We calculated the minimum direct gap, mean nearest-neighbour distance and effective electron mass of 8 crystals of space group Cmcm with PBEsol, using VASP 6.6.1. The results are summarized in the table. Not all of these crystals have necessarily been made. Calculations like these cannot tell, and some exist only on paper.

```
crystal   minimum direct gap (eV)  mean nearest-neighbour distance (Å)  electron mass (mₑ)
NaLiCrO4                      2.7                                 1.80                 5.4
SiO2                          5.5                                 1.61                 0.6
K2PbO3                        1.1                                 2.26                 0.4
Na2CuP                        0.7                                 2.57                 0.2
CsCuCl2                       2.1                                 2.54                 0.3
Cu2AgBr3                      0.8                                 2.52                 0.3
CsYCdSe3                      2.1                                 2.82                 0.2
BaMgSO                        2.5                                 2.30                 0.5
```

In most cases, a crystal whose mean nearest-neighbour distance is larger has a smaller effective electron mass. The trend does not hold for NaLiCrO4 and SiO2. Although NaLiCrO4 has a larger mean nearest-neighbour distance (1.80 Å versus 1.61 Å), its effective electron mass is larger, at 5.4 mₑ compared with 0.6 mₑ. Of all entries, SiO2 shows the smallest mean nearest-neighbour distance, 1.61 Å, while CsYCdSe3 shows the largest, 2.82 Å.